## Results for crystals that contain caesium: band gap and density

Calculations with PBEsol, carried out in VASP 6.6.1, provided the band gap and density of the 9 crystals that contain caesium given in the table.

```
crystal     structure  band gap (eV)  density (g/cm³)
CsLaAu4O8         I-4           1.29             9.50
CsMnCl3          R-3m           1.03             3.63
Cs4CuRhC4       P-3m1           0.98             4.45
CsKPt4Se6         R3m           0.96             7.32
Cs2GeSnI6         R3m           0.22             4.72
CsIn            Fd-3m           0.00             5.54
CsRbSnI6     P4_2/mmc           0.00             4.80
CsGaMo2O6      P4/mmm           0.00             6.07
Cs4VGaCl12       R-3m           0.00             3.41
```

With 9.50 g/cm³, CsLaAu4O8 has the highest density of all crystals in the table, whereas the density of Cs4VGaCl12 is lowest, at 3.41 g/cm³. For the crystals in the table, the band gap gives no clear indication of the density.